## Sheets that contain lead: ionisation energy and energy above the bulk

Below are 19 sheets that contain lead. Their ionisation energy and energy above the bulk come from calculations with rev-vdW-DF2 in Quantum ESPRESSO 7.5.

| crystal | form | ionisation energy (eV) | energy above the bulk (J/m²) |
|---|---|---|---|
| SnPb2O3 | single layer | 4.665 | 0.33 |
| GePbS3 | 2 layers | 6.068 | 0.41 |
| PbSb2Te4 | single layer | 5.279 | 0.36 |
| PbC2O4 | single layer | 6.055 | 0.49 |
| PbHClO | 2 layers | 6.110 | 0.45 |
| BaSn2PbF8 | single layer | 6.249 | 0.33 |
| CdPb3O4 | 2 layers | 4.270 | 0.32 |
| Sn2PbO3 | 2 layers | 4.670 | 0.42 |
| Pb3SO6 | single layer | 6.192 | 0.64 |
| SnPbI6 | single layer | 6.293 | 0.23 |
| PbI2 | 4 layers | 6.319 | 0.17 |
| PbSe | single layer | 4.656 | 0.41 |
| PbBi2Te4 | 2 layers | 5.200 | 0.33 |
| SnPbCl2O2 | single layer | 7.162 | 0.16 |
| PbIF | 2 layers | 6.567 | 0.25 |
| PbPTe3 | 2 layers | 5.248 | 0.27 |
| V2PbO6 | single layer | 7.723 | 0.73 |
| PbO | 5 layers | 4.361 | 0.30 |
| GePbO2 | 2 layers | 4.738 | 0.35 |

Of all the crystals, V2PbO6 has the highest ionisation energy (7.723 eV). CdPb3O4 has the lowest ionisation energy (4.270 eV). In this table, the ionisation energy and the energy above the bulk do not seem to be related.